## Band gaps in crystals that contain oxygen, calculated values

The table holds 10 crystals that contain oxygen. It lists their band gaps. VASP was used to compute these with G0W0@PBEsol. The structures used here come from a relaxation with PBE. The column for mean atomic mass needs no calculation. It follows directly from the formula.

```
crystal            band gap (eV)  mean atomic mass (u)
LaYO3 (P3m1)                5.79                  55.2
SiGeN2O (P2_1)              5.71                  28.9
ZrO2 (I4_1/amd)             5.66                  41.1
YTaO4 (I-4m2)               4.07                  55.6
Zr2HfTiO8 (Pmm2)            3.95                  44.7
Ba2HfTiO6 (Fm-3m)           3.87                  59.7
ZrTiPb2O6 (Pmm2)            3.78                  64.9
NaTiAgWO6 (R3)              3.39                  45.9
Zr2TiSiO8 (C2/m)            3.11                  32.2
GeSnO4 (P2_1/c)             1.33                  42.6
```

In this table, the band gap and the mean atomic mass show no clear relation. A similar band gap does not mean a similar mean atomic mass. LaYO3 and SiGeN2O show this. Their band gaps are 5.79 eV and 5.71 eV, their mean atomic masses 55.2 u and 28.9 u.